# Surface energy, density of states near the Fermi level, mean nearest-neighbour distance and work function for films that contain zirconium

For 7 films that contain zirconium, surface energy, density of states near the Fermi level, mean nearest-neighbour distance and work function were calculated with PBE, using Quantum ESPRESSO.

```
crystal,crystal structure,film,surface energy (J/m²),DOS within 0.2 eV of the Fermi level (states/eV per atom),mean nearest-neighbour distance (Å),work function (eV)
Zr2Ti2NbN5(100),C2/m,4.5 Å,2.39,0.57,2.0247,4.0
Zr2HfTi2N5(110),I4/mmm,4.5 Å,1.35,0.56,2.1390,2.6
ZrTiGe2(11-20),R-3m,5.7 Å,1.75,0.79,2.5858,4.3
ZrTiSi4(110),F222,6.4 Å,1.96,0.53,2.5068,4.0
ZrTe(100),Pnma,14.8 Å,1.27,0.79,2.9145,4.5
Zr2CO(10-10),R-3m,4.7 Å,2.34,0.67,2.1418,3.8
Zr3CN2(010),Immm,6.9 Å,1.44,0.30,2.2498,2.6
```

The density of states near the Fermi level and the work function tend to rise together: a higher density of states near the Fermi level mostly comes with a larger work function. The trend fails for Zr2CO(10-10) against ZrTiSi4(110). Density of states near the Fermi level: 0.67 states/eV per atom and 0.53 states/eV per atom. Work function: 3.8 eV and 4.0 eV. So Zr2CO(10-10) has the higher density of states near the Fermi level, yet its work function is smaller. Averaged over the 3 crystals that contain nitrogen, the density of states near the Fermi level is 0.48 states/eV per atom. The remaining crystals average 0.70 states/eV per atom. With almost equal density of states near the Fermi level (0.57 states/eV per atom and 0.56 states/eV per atom), Zr2Ti2NbN5(100) and Zr2HfTi2N5(110) still differ in work function, at 4.0 eV and 2.6 eV.